The elastic constant C13, longitudinal speed of sound, estimated Vickers hardness and bulk modulus in this table came from PET-OMat-S+D3(BJ) calculations run in UPET, one for each of the 12 crystals of space group I-4m2.

\begin{tabular}{lrrrr}
\hline
crystal & C13 (GPa) & longitudinal speed of sound (km/s) & estimated Vickers hardness (GPa) & bulk modulus (GPa) \\
\hline
GaIn2N3 & 115 & 5.8 & 9.7 & 139.59 \\
Al6GaP7 & 65 & 7.6 & 7.2 & 86.82 \\
Al2GaAsP2 & 60 & 6.4 & 6.8 & 80.62 \\
Al5As2P3 & 63 & 6.9 & 6.6 & 82.36 \\
Al6GaAs7 & 54 & 5.6 & 6.0 & 72.21 \\
Al2InAsP2 & 59 & 5.8 & 5.6 & 75.51 \\
Al2GaSbP2 & 55 & 5.7 & 5.5 & 70.93 \\
GaIn2P3 & 54 & 5.0 & 5.3 & 69.73 \\
Al5Sb2P3 & 56 & 5.9 & 5.3 & 71.24 \\
GaIn2As3 & 45 & 4.1 & 4.1 & 56.80 \\
AlIn4As5 & 45 & 4.2 & 4.1 & 56.74 \\
GaIn2Sb3 & 36 & 3.6 & 3.1 & 44.36 \\
\hline
\end{tabular}

The highest bulk modulus in the table belonged to GaIn2N3 (139.59 GPa), and the lowest bulk modulus belonged to GaIn2Sb3 (44.36 GPa). There was a rough trend: a higher estimated Vickers hardness tended to come with a higher bulk modulus. Al2GaAsP2 and Al5As2P3 were among the cases that broke the trend. With 6.8 GPa, Al2GaAsP2 had an estimated Vickers hardness that was higher than the 6.6 GPa of Al5As2P3, and still its bulk modulus of 80.62 GPa was lower than the 82.36 GPa of Al5As2P3.